**Calculated maximum gap near the Fermi level and change in volume per atom of point defects in crystals that contain sulfur**

For 12 point defects in crystals that contain sulfur, the table gives the maximum gap near the Fermi level and change in volume per atom as we calculate them with PBEsol, using the unnamed code.

```
crystal,crystal structure,defect,max. gap near the Fermi level (eV),change in volume (%)
Mg2AlAgS4,I-42m,"Zn-doped, cell of 40 atoms",2.3,-0.8
CsLaS2,R-3m,"Hf-doped, cell of 28 atoms",2.2,-4.1
Mg2Zn3S5,R3m,6.67% Br,2.1,3.6
BeS,zinc blende,12.5% Br,2.0,3.3
AgCSN,C2/c,"Sb-doped, cell of 32 atoms",1.7,2.7
CuBS2,I-42d,6.25% Zn,1.6,0.3
CaS,rock salt,12.5% Bi,1.0,5.8
Ga2SeS2,I4_1md,"Sn-doped, cell of 30 atoms",0.9,1.8
KY2CuS4,Cmcm,"Pd-doped, cell of 32 atoms",0.7,0.4
Cu2ZnSnS4,Pmn2_1,"Cd-doped, cell of 32 atoms",0.6,1.7
PbS,rock salt,"Ca-doped, cell of 54 atoms",0.3,-0.3
ZnCu2GeS4,Pmn2_1,25% Ga,0.2,1.1
```

The change in volume per atom is largest for CaS with 12.5% Bi, at 5.8 %, and smallest for Hf-doped CsLaS2, at -4.1 %. No clear tendency connects maximum gap near the Fermi level and change in volume per atom in the table.